This brief covers 7 point defects in crystals that contain oxygen. Their maximum atomic spin moment and gap between filled and empty levels, as listed in the table, were calculated with HSE06@PBE in GPAW. All calculations start from geometries previously relaxed with PBE.

| crystal | crystal structure | defect | max. spin moment of an atom (μB) | gap between filled and empty levels (eV) |
|---|---|---|---|---|
| SnSiO4 | P2 | Sb-doped, cell of 36 atoms | 0.2 | 1.5 |
| AgNO3 | R3c | N vacancy, cell of 39 atoms | 0.2 | 2.2 |
| Nb2O5 | Pbam | N-doped, cell of 28 atoms | 0.2 | 1.9 |
| HfGeO4 | Cmmm | 6.25% N | 0.3 | 2.2 |
| TaNbO5 | Pm | H interstitial, cell of 29 atoms | 0.3 | 3.4 |
| MgGe2O5 | Pc | N-doped, cell of 32 atoms | 0.3 | 2.8 |
| SiO2 | C2 | 12.5% N | 0.3 | 2.7 |

Of all entries, the gap between filled and empty levels is largest for the H interstitial in TaNbO5, at 3.4 eV, and smallest for Sb-doped SnSiO4, at 1.5 eV. The table shows a tendency for maximum atomic spin moment and gap between filled and empty levels to increase together: where the maximum atomic spin moment is larger, the gap between filled and empty levels is mostly larger.